**Density and volume per atom of crystals of three elements**

We take 8 crystals of three elements and compare their density and volume per atom, calculated with PBEsol using VASP 6.6.1. Mean atomic mass is read off the composition, so it is not a result of the runs.

| crystal | mean atomic mass (u) | density (g/cm³) | volume per atom (Å³) |
|---|---|---|---|
| SnPbSe2 (Imma) | 120.96 | 7.33 | 27.4 |
| HfZnS3 (cubic perovskite) | 68.01 | 4.87 | 23.2 |
| GaInP2 (P-4m2) | 61.62 | 4.52 | 22.6 |
| AuPdSn2 (P-3m1) | 135.20 | 10.74 | 20.9 |
| ScAl2As3 (Immm) | 53.95 | 4.74 | 18.9 |
| TiClO (Pmmn) | 33.11 | 3.36 | 16.4 |
| CaMgF4 (R-3m) | 23.40 | 3.34 | 11.6 |
| Li2RuN2 (P-3m1) | 28.59 | 5.48 | 8.7 |

- As the mean atomic mass goes up, the density mostly goes up with it.
- Compare GaInP2 and Li2RuN2. The mean atomic mass of GaInP2 is higher (61.62 u against 28.59 u), but its density is lower (4.52 g/cm³ against 5.48 g/cm³).
- Compared with Li2RuN2, GaInP2 has heavier atoms but a lower density. Each atom in GaInP2 takes up 22.6 Å³, against 8.7 Å³ in Li2RuN2. With density equal to mean atomic mass over volume per atom, the larger volume explains the result.
- The highest density belongs to AuPdSn2, at 10.74 g/cm³, and the lowest density to CaMgF4, at 3.34 g/cm³.